**Calculated net spin moments per atom of crystals that contain cobalt**

Below are the net spin moments per atom of 11 crystals that contain cobalt. These were computed, not measured. We used AM05 as run in VASP. Before these calculations, the structures were relaxed with r2SCAN. Unlike the other columns, the mean atomic mass was not computed. It was derived from the formula.

```
crystal	structure	net moment per atom (μB)	mean atomic mass (u)
BaSrCo2O6	P-6m2	0.2	43.9
CoRu5Sn6	C2/m	0.2	106.4
Al2CoPd6	Cm	0.3	83.5
CoCu4	R-3m	0.3	62.6
TiCoF6	Fm-3m	0.4	27.6
BaSrCo2O6	P4/mmm	0.5	43.9
CoPd8	I4/mmm	0.6	101.1
Co3Ni4Cu3	P3m1	0.7	60.2
MnCo5Ni2	I4/mmm	1.6	58.4
MnCo5Pt2	I4/mmm	1.6	92.5
MnCo5Pd2	I4/mmm	1.6	70.3
```

The mean net spin moment per atom was 1.6 μB for the 3 crystals that contain manganese. It was 0.4 μB for all other crystals. No clear pattern connected net spin moment per atom with mean atomic mass among these crystals.